Volume per atom and entropy at 298 K of crystals that contain boron

For 11 crystals that contain boron, the volume per atom and entropy at 298 K were calculated with PBEsol, using VASP. The results are gathered in the table below.

| crystal | structure | volume per atom (Å³) | entropy at 298 K (J/(K·mol of atoms)) |
|---|---|---|---|
| Ga3BAs4 | P-43m | 20.154 | 28.96 |
| LuCo3B2 | P6/mmm | 10.286 | 23.09 |
| GaB3As4 | P-43m | 15.722 | 20.34 |
| VAlB | Cmcm | 10.771 | 15.55 |
| GaB3P4 | P-43m | 13.498 | 14.19 |
| Ga3BN4 | P-43m | 9.759 | 13.16 |
| ScB2C2 | P4/mbm | 8.892 | 11.52 |
| Ti2MoB6 | R-3m | 8.412 | 10.61 |
| Ti2AlB6 | R-3m | 8.375 | 9.98 |
| GaB3N4 | P-43m | 7.127 | 6.78 |
| AlB2N3 | P3m1 | 7.374 | 6.29 |

There is a tendency in the table for the volume per atom to be larger where the entropy at 298 K is higher. The tendency is not without exceptions. Compare LuCo3B2 with GaB3P4: the entropy at 298 K of LuCo3B2, 23.09 J/(K·mol of atoms), is higher than the 14.19 J/(K·mol of atoms) of GaB3P4, and yet the volume per atom of LuCo3B2, 10.286 Å³, is smaller than that of GaB3P4, 13.498 Å³.

The 3 crystals that contain nitrogen have a mean entropy at 298 K of 8.74 J/(K·mol of atoms), while the others average 16.78 J/(K·mol of atoms). Of all the crystals listed, Ga3BAs4 has the highest entropy at 298 K, at 28.96 J/(K·mol of atoms). The lowest entropy at 298 K belongs to AlB2N3, at 6.29 J/(K·mol of atoms).